## Ionisation energy and minimum direct gap of films that contain aluminium

Using PBE in CP2K, we computed the ionisation energy and minimum direct gap of 12 films that contain aluminium. The table summarizes what came out.

```
crystal           crystal structure                     film  ionisation energy (eV)  minimum direct gap (eV)
TaAlO4(010)                    Pbcn                    5.7 Å                     7.5                     4.42
AlGaO3(100)                    C2/m                    5.9 Å                     6.9                     2.95
ScAlGa2O6(100)                    –  12 Å, Sc at the surface                     6.5                     3.24
AlGaInP3(010)                    Cm                    4.0 Å                     5.9                     2.14
AlAgTeSe(010)                    Cc                    4.4 Å                     5.9                     2.67
AlN(0001)                  P6_3/mmc                    6.3 Å                     5.5                     3.98
ScAlIn2N4(010)                   Cm                    6.9 Å                     5.0                     1.27
Al2CS(11-20)                   P3m1                    6.9 Å                     4.8                     1.61
Al4Bi2SbP(11-20)               P3m1                   10.8 Å                     4.6                     0.90
Sc2AlInN4(11-20)               P3m1                    6.9 Å                     4.5                     1.57
ScAlN2(100)                    C2/m                    6.6 Å                     4.1                     1.25
Al2B5N7(110)                      –   9 Å, Al at the surface                     2.8                     0.19
```

The highest ionisation energy in the table belongs to TaAlO4(010), and the lowest ionisation energy belongs to Al2B5N7(110). The table shows a positive tendency between ionisation energy and minimum direct gap. A higher ionisation energy mostly comes with a larger minimum direct gap. A counterexample: AlGaO3(100) (ionisation energy 6.9 eV, minimum direct gap 2.95 eV) and AlN(0001) (ionisation energy 5.5 eV, minimum direct gap 3.98 eV). The ionisation energy of AlGaO3(100) is higher, yet its minimum direct gap is smaller. Group the rows into the 3 crystals that contain oxygen and the rest. The first group has a mean ionisation energy of 7.0 eV, the second a mean of 4.8 eV.